**Survey of maximum shift of a host atom and outward shift of the neighbours across point defects in crystals that contain arsenic**

Listed below are 15 point defects in crystals that contain arsenic together with their maximum shift of a host atom and outward shift of the neighbours, each obtained from a PBE calculation in VASP 6.6.1.

```
crystal     crystal structure                                                       defect  max. shift of a host atom (Å)  mean outward shift of neighbours (Å)
Ga3In3AsP5               P3m1                   In vacancy (next to 4 P), cell of 35 atoms                           0.36                                  -0.3
AlGa2As3                 P3m1                  As vacancy (next to 4 Ga), cell of 23 atoms                           0.55                                  -0.2
GaIn2SbAs2               P3m1                          As-on-Sb antisite, cell of 24 atoms                           0.14                                  -0.1
ZrAs2                    Pnma                   As vacancy (8-fold site), cell of 23 atoms                           0.20                                  -0.1
Al2SbAs                 P-4m2                  Al vacancy (next to 4 As), cell of 31 atoms                           0.09                                  -0.1
GaAl3As4                 P2/m                          Al-on-Ga antisite, cell of 32 atoms                           0.04                                   0.0
Al2GaAsP2                  Cm            Ga-on-Al antisite (site 2 of 4), cell of 24 atoms                           0.01                                   0.0
GaInAsP                  P3m1  Ga-on-As antisite (next to 3 Ga and 1 In), cell of 32 atoms                           0.06                                   0.0
Ga6SbAs2P3               P3m1             Ga-on-P antisite (site 2 of 3), cell of 36 atoms                           0.04                                   0.0
Ga2AsP                    R3m    P-on-Ga antisite (next to 1 As and 3 P), cell of 28 atoms                           0.09                                   0.0
Al3SbAsP                 P3m1                           As-on-P antisite, cell of 24 atoms                           0.07                                   0.1
Al4Sb2AsP                  Pm                           As-on-P antisite, cell of 32 atoms                           0.07                                   0.1
InAs              zinc blende                          In-on-As antisite, cell of 32 atoms                           0.12                                   0.1
Ga4CdAs4Se                R3m            Cd-on-Ga antisite (site 1 of 4), cell of 30 atoms                           0.14                                   0.1
BaPd2As2               I4/mmm                                 As vacancy, cell of 24 atoms                           0.61                                   0.5
```

At 0.61 Å, the maximum shift of a host atom of the As vacancy in BaPd2As2 exceeds that of every other entry, and at 0.01 Å, the maximum shift of a host atom of the Ga-on-Al antisite in Al2GaAsP2 is below all the rest. In this table the outward shift of the neighbours and the maximum shift of a host atom vary without any obvious connection to one another.